**Calculated maximum gap near the Fermi level, substitution energy and change in volume per atom of aluminium-doped crystals that contain oxygen**

This entry collects calculated values of the maximum gap near the Fermi level, substitution energy and change in volume per atom for 10 aluminium-doped crystals that contain oxygen. All calculations were carried out in VASP 6.6.1 at the PBEsol level.

| crystal | crystal structure | defect | max. gap near the Fermi level (eV) | substitution energy (eV) | change in volume (%) |
|---|---|---|---|---|---|
| Mg2ZnCdO4 | Amm2 | Al-doped, cell of 32 atoms | 1.3 | −2.979 | −0.282 |
| Mg3CdO4 | P-4m2 | Al-doped, cell of 32 atoms | 1.5 | −0.756 | −0.462 |
| Ga2O3 | C2/m | Al-doped, cell of 30 atoms | 2.4 | −2.717 | −0.746 |
| ScGaIn2O6 | R3 | Al-doped, cell of 40 atoms | 2.5 | −2.793 | −0.792 |
| Si2GeSnO8 | P1 | Al-doped, cell of 24 atoms | 3.0 | 2.703 | 3.962 |
| Si3SnO8 | Pmmm | Al-doped, cell of 36 atoms | 3.1 | 1.009 | 1.127 |
| MgO | wurtzite | Al-doped, cell of 36 atoms | 3.2 | 0.603 | 0.562 |
| ZnSiO3 | R32 | Al-doped, cell of 40 atoms | 3.3 | 0.555 | 0.650 |
| Mg2SiO4 | spinel | Al-doped, cell of 28 atoms | 4.8 | 2.445 | 1.986 |
| SiO2 | P2_1 | Al-doped, cell of 36 atoms | 5.4 | 2.555 | 4.158 |

In general, a larger change in volume per atom goes together with a higher substitution energy in this set, although the relation is not strict. One departure from this pattern concerns Al-doped Mg2ZnCdO4 and Al-doped Ga2O3. The change in volume per atom of Al-doped Mg2ZnCdO4 is larger (−0.282 % against −0.746 %), while its substitution energy is lower (−2.979 eV against −2.717 eV). A mean substitution energy of 1.853 eV is found for the 5 entries that contain silicon, compared with −1.728 eV for the rest of the table. With 2.703 eV, Al-doped Si2GeSnO8 shows the highest substitution energy of the set, while Al-doped Mg2ZnCdO4, with −2.979 eV, shows the lowest.